Single layers that contain bromine: electron affinity and band gap

The table lists the electron affinity and band gap of 7 single layers that contain bromine. All values were calculated with PBE in Quantum ESPRESSO. The crystal structures were relaxed beforehand with PBEsol.

```
crystal  electron affinity (eV)  band gap (eV)
ZnHgBr4                   4.714           2.00
GeBr2                     4.037           2.31
CaZnBr4                   3.835           3.46
NiRuBr6                   5.501           0.30
Ge2IBr3                   3.984           2.08
GeSnPBr                   4.334           0.84
ZnCdBr4                   3.545           3.46
```

Top of the range in electron affinity: NiRuBr6, 5.501 eV. Bottom: ZnCdBr4, 3.545 eV. A larger electron affinity usually goes with a smaller band gap in this table. ZnHgBr4 goes against this. Its electron affinity is larger than that of GeSnPBr (4.714 eV against 4.334 eV). Yet its band gap is larger (2.00 eV against 0.84 eV).